Below are 9 crystals of space group P-3m1 with their volume per atom, effective hole mass and Young's modulus. The values come from rev-vdW-DF2 calculations run in VASP 6.6.1.

| crystal | volume per atom (Å³) | hole mass (mₑ) | Young's modulus (GPa) |
|---|---|---|---|
| Mg3ZnI8 | 33.633 | 0.61 | 26 |
| GeH | 17.717 | 0.09 | 40 |
| Mg2In2Te2S3 | 26.263 | 0.25 | 43 |
| Mg2Al2Te2S3 | 24.053 | 0.34 | 53 |
| Mg2Ga2Te2S3 | 24.084 | 0.25 | 54 |
| CaH2O2 | 10.706 | 1.26 | 58 |
| CdH2O2 | 10.036 | 1.18 | 62 |
| BSbN2 | 14.045 | 0.59 | 92 |
| MgH2O2 | 8.019 | 1.29 | 101 |

Where the Young's modulus is higher, the volume per atom is mostly smaller. Not every crystal fits. Mg2Ga2Te2S3 has the higher Young's modulus (54 GPa, against 40 GPa for GeH) but the larger volume per atom (24.084 Å³, against 17.717 Å³). The mean Young's modulus is 74 GPa for the 3 crystals that contain oxygen and 51 GPa for all others. Replacing one element by the next one down its group gives no steady change in the Young's modulus: Mg2Al2Te2S3 53 GPa, Mg2Ga2Te2S3 54 GPa, Mg2In2Te2S3 43 GPa. Such calculations leave open whether every one of these crystals can be made. Some of them exist only on paper.